## Results table: Fermi velocities of crystals of space group R-3m

For 8 crystals of space group R-3m, the Fermi velocities were calculated in VASP 6.6.1 at the LAK level and are listed below. Relaxation of the crystal structures had been carried out with PBEsol beforehand. The mean atomic mass is not a calculated result. It follows directly from the formula.

```
crystal,mean atomic mass (u),mean Fermi velocity (×10⁵ m/s)
LiTiO2,22,4.399
TiSnN2,49,2.920
CdAgO2,63,3.392
TiTaC2,63,7.562
ZrTaC2,74,8.170
Ga2TeS,75,9.321
NiCu2Pt,95,4.814
HfTaC2,96,8.391
```

The highest Fermi velocity in the table belongs to Ga2TeS (9.321 ×10⁵ m/s), the lowest to TiSnN2 (2.920 ×10⁵ m/s). Crystals with a higher mean atomic mass mostly have a higher Fermi velocity as well, though not in every case. One exception: NiCu2Pt has the higher mean atomic mass (95 u against 74 u for ZrTaC2), yet its Fermi velocity (4.814 ×10⁵ m/s) is lower than that of ZrTaC2 (8.170 ×10⁵ m/s). Close in mean atomic mass (95 u vs. 96 u), NiCu2Pt and HfTaC2 still differ clearly in Fermi velocity: 4.814 ×10⁵ m/s against 8.391 ×10⁵ m/s. Mean Fermi velocity: 8.041 ×10⁵ m/s for the 3 crystals that contain tantalum, 4.969 ×10⁵ m/s for all others.